**Computed bulk modulus, estimated Vickers hardness and formation energy for a set of crystals of space group R3m**

Calculations with PET-OMAD-S in UPET provide the bulk modulus, estimated Vickers hardness and formation energy of 7 crystals of space group R3m, which are set out in the table below.

| crystal | bulk modulus (GPa) | estimated Vickers hardness (GPa) | formation energy (eV/atom) |
|---|---|---|---|
| Al4SbAs2P | 65.30 | 5.02 | -0.3498 |
| In5As4P | 55.26 | 3.91 | -0.1947 |
| Al2In3P4N | 78.88 | 5.32 | -0.2835 |
| Al2Ga5As4P3 | 70.88 | 5.99 | -0.3823 |
| Al3In2P5 | 74.80 | 5.48 | -0.3979 |
| Al5SbAsP3 | 71.02 | 5.26 | -0.4110 |
| Ga2In3As3P2 | 60.88 | 4.59 | -0.2344 |

The estimated Vickers hardness and the bulk modulus broadly move together in this set, so that crystals with a higher estimated Vickers hardness mostly show a higher bulk modulus as well. An exception can be seen in Al2Ga5As4P3 compared with Al2In3P4N, since Al2Ga5As4P3 has a higher estimated Vickers hardness (5.99 GPa as opposed to 5.32 GPa) but a lower bulk modulus (70.88 GPa as opposed to 78.88 GPa).